Density of states near the Fermi level, maximum shift of a host atom and defect formation energy of point defects in crystals that contain tungsten

Here, 8 point defects in crystals that contain tungsten are listed with their density of states near the Fermi level, maximum shift of a host atom and defect formation energy. Each value was computed with r2SCAN+rVV10 in VASP.

| crystal | crystal structure | defect | DOS within 0.4 eV of the Fermi level (states/eV per atom) | max. shift of a host atom (Å) | defect formation energy (eV) |
|---|---|---|---|---|---|
| TaWSe4 | P-6m2 | F interstitial, cell of 25 atoms | 0.199 | 0.6 | -1.4 |
| TaWSe2S2 | P3m1 | S interstitial, cell of 25 atoms | 0.280 | 1.3 | 1.6 |
| Nb2WMoSe8 | Pmm2 | W interstitial, cell of 25 atoms | 0.376 | 1.0 | 2.0 |
| NbW3Se8 | Pmm2 | Se vacancy (site 4 of 4), cell of 23 atoms | 0.173 | 0.3 | 2.9 |
| TaWTeS3 | P3m1 | S interstitial, cell of 25 atoms | 0.521 | 0.4 | 3.5 |
| Nb2WMoS8 | Pmm2 | Mo-on-S antisite (site 4 of 4), cell of 24 atoms | 0.432 | 0.2 | 4.0 |
| NbW2SnS8 | P-6m2 | W vacancy, cell of 35 atoms | 0.252 | 0.3 | 5.2 |
| NbWMo2Se8 | P-6m2 | W-on-Se antisite (site 4 of 4), cell of 36 atoms | 0.350 | 0.2 | 5.8 |

A mean maximum shift of a host atom of 0.7 Å is found for the 5 crystals that contain selenium. The remaining crystals give a mean of 0.3 Å. In most cases, a higher defect formation energy goes with a smaller maximum shift of a host atom. Comparing the S interstitial in TaWSe2S2 and the F interstitial in TaWSe4 shows an exception. The defect formation energy is higher for the S interstitial in TaWSe2S2 (1.6 eV) than for the F interstitial in TaWSe4 (-1.4 eV). The maximum shift of a host atom, however, is larger for the S interstitial in TaWSe2S2 (1.3 Å) than for the F interstitial in TaWSe4 (0.6 Å).

Two conditions apply to the defects. They are neutral. Their energies are taken relative to the pure elements, with which atoms are exchanged.